# Computed refractive index, mean nearest-neighbour distance and transverse speed of sound for a set of crystals of three elements

For 17 crystals of three elements, the table reports refractive index, mean nearest-neighbour distance and transverse speed of sound as obtained from calculations with PBEsol. These calculations were carried out in Quantum ESPRESSO 7.5. The mean atomic mass is not a calculated result. It follows directly from the chemical formula.

```
crystal          structure  long-wavelength refractive index  mean nearest-neighbour distance (Å)  transverse speed of sound (km/s)  mean atomic mass (u)
LiBC              P6_3/mmc                             3.462                                 1.84                              7.88                    10
PbTiO3    cubic perovskite                             2.928                                 2.12                              3.44                    61
BaZrO3    cubic perovskite                             2.222                                 2.27                              3.97                    55
ScInO3            P6_3/mmc                             2.160                                 2.08                              3.36                    42
RbAg3Cl4             Pm-3m                             2.135                                 2.86                              1.46                    69
Sr3AsCl3             Pm-3m                             2.125                                 3.01                              2.57                    63
Li4I3Br              Pm-3m                             2.034                                 2.90                              1.93                    61
Mg3CdO4              Pm-3m                             2.006                                 2.20                              4.27                    31
Zn3Br4F2            I4/mmm                             1.907                                 2.23                              1.89                    62
K3AgBr4              Pm-3m                             1.864                                 3.15                              1.59                    68
CsCaBr3   cubic perovskite                             1.772                                 3.05                              1.77                    83
CsRb3Cl4             Im-3m                             1.676                                 3.41                              1.77                    66
Cs3NaF4              Pm-3m                             1.522                                 2.89                              1.66                    62
NaNO2                 Imm2                             1.514                                 1.56                              2.33                    17
KClF4               I4/mcm                             1.513                                 1.97                              1.84                    25
CsNa3F4              Pm-3m                             1.447                                 2.62                              2.31                    35
LiPF6                  R-3                             1.381                                 1.68                              2.49                    19
```

The transverse speed of sound ranges from 1.46 km/s for RbAg3Cl4 to 7.88 km/s for LiBC. The data show a tendency for the mean atomic mass and the transverse speed of sound to move in opposite directions. A crystal with a higher mean atomic mass mostly has a lower transverse speed of sound.

A counterexample is found in Sr3AsCl3 and KClF4. With 63 u against 25 u, Sr3AsCl3 has the higher mean atomic mass. With 2.57 km/s against 1.84 km/s, its transverse speed of sound is still higher than that of KClF4. Averaged over the 3 crystals that contain lithium, the transverse speed of sound is 4.10 km/s. For the rest of the table the mean is 2.44 km/s.